## Films that contain cadmium: ionisation energy, minimum direct gap and electron affinity

I calculated the ionisation energy, minimum direct gap and electron affinity of 13 films that contain cadmium with PBEsol+D3(BJ), running GPAW 26.7.0, and set out the values in the table below. The crystal structures used here had previously been relaxed with PBE.

```
crystal          crystal structure                     film  ionisation energy (eV)  minimum direct gap (eV)  electron affinity (eV)
Cd3Te2S(10-10)                   –   12 Å, S at the surface                   5.580                     0.89                    4.69
CdHgTeS(11-20)                P3m1                    8.9 Å                   5.582                     1.07                    4.52
Cd2SeS(11-20)                 P3m1                    8.6 Å                   6.010                     1.61                    4.40
Cd5Te3S2(110)                    –   12 Å, S at the surface                   5.521                     0.81                    4.71
Cd2HgTe2Se(010)               Imm2                    9.2 Å                   5.295                     0.93                    4.36
Cd5Te3Se2(110)                   –  12 Å, Se at the surface                   5.476                     0.99                    4.49
ZnCdSeS(11-20)                P3m1                    8.2 Å                   6.025                     1.83                    4.19
CdTe(110)                        –  12 Å, Te at the surface                   5.310                     1.23                    4.08
Cd3TeSeS(100)                 Imm2                    8.9 Å                   5.505                     1.17                    4.34
ZnCdTe2(11-20)                 R3m                    9.0 Å                   5.339                     1.47                    3.87
LiCdAs(110)           half-Heusler                   11.2 Å                   4.255                     0.33                    3.93
Zn2CdS3(100)                 I-4m2                    7.9 Å                   6.040                     1.93                    4.11
CdF2(111)                 fluorite                   12.7 Å                   8.320                     3.18                    5.43
```

Of the crystals in the table, CdF2(111) has the largest minimum direct gap, 3.18 eV, and LiCdAs(110) the smallest, 0.33 eV. There is a tendency, though not a strict one, for the minimum direct gap to increase with the ionisation energy. A counterexample: Cd3Te2S(10-10) (ionisation energy 5.580 eV, minimum direct gap 0.89 eV) and CdTe(110) (ionisation energy 5.310 eV, minimum direct gap 1.23 eV). The ionisation energy of Cd3Te2S(10-10) is higher, yet its minimum direct gap is smaller. I find another exception in CdHgTeS(11-20) and ZnCdTe2(11-20). With an ionisation energy of 5.582 eV, CdHgTeS(11-20) exceeds ZnCdTe2(11-20) (5.339 eV), but the minimum direct gap of CdHgTeS(11-20), 1.07 eV, is smaller than the 1.47 eV found for ZnCdTe2(11-20). The 8 crystals that contain tellurium have a mean minimum direct gap of 1.07 eV, the others one of 1.78 eV.